For 8 sulfur-doped crystals that contain tellurium we calculated the change in volume per atom, distance to the site's neighbours and gap between filled and empty levels with r2SCAN+D3(BJ) in the unnamed code, and the table collects those values.

| crystal | crystal structure | defect | change in volume (%) | mean distance to neighbours (Å) | gap between filled and empty levels (eV) |
|---|---|---|---|---|---|
| InCuTe2 | I-42d | S-doped, cell of 32 atoms | -2.1 | 2.425 | 0.424 |
| As2Te3 | R-3m | S-doped, cell of 35 atoms | 1.3 | 3.156 | 0.000 |
| Bi3SbTe5Se | R3m | S-doped, cell of 40 atoms | -0.4 | 2.774 | 0.616 |
| In3CuP2Te2 | P-4m2 | S-doped, cell of 32 atoms | 1.0 | 2.641 | 0.000 |
| InSiTe3 | P-31m | S-doped, cell of 30 atoms | -1.5 | 2.136 | 0.644 |
| GaIn3TeSe3 | P3m1 | S-doped, cell of 32 atoms | -1.6 | 2.518 | 0.651 |
| Sb2Te2Se | R-3m | S-doped, cell of 65 atoms | -0.3 | 2.957 | 0.242 |
| SbAs3Te6 | P2_1/m | S-doped, cell of 40 atoms | -0.6 | 2.642 | 0.000 |

So change in volume per atom and distance to the site's neighbours tend to rise together, and a larger change in volume per atom generally means a larger distance to the site's neighbours. If you compare S-doped In3CuP2Te2 with S-doped Bi3SbTe5Se, it goes against the trend. S-doped In3CuP2Te2 has the larger change in volume per atom (1.0 % against -0.4 %), and still its distance to the site's neighbours (2.641 Å) is smaller than that of S-doped Bi3SbTe5Se (2.774 Å).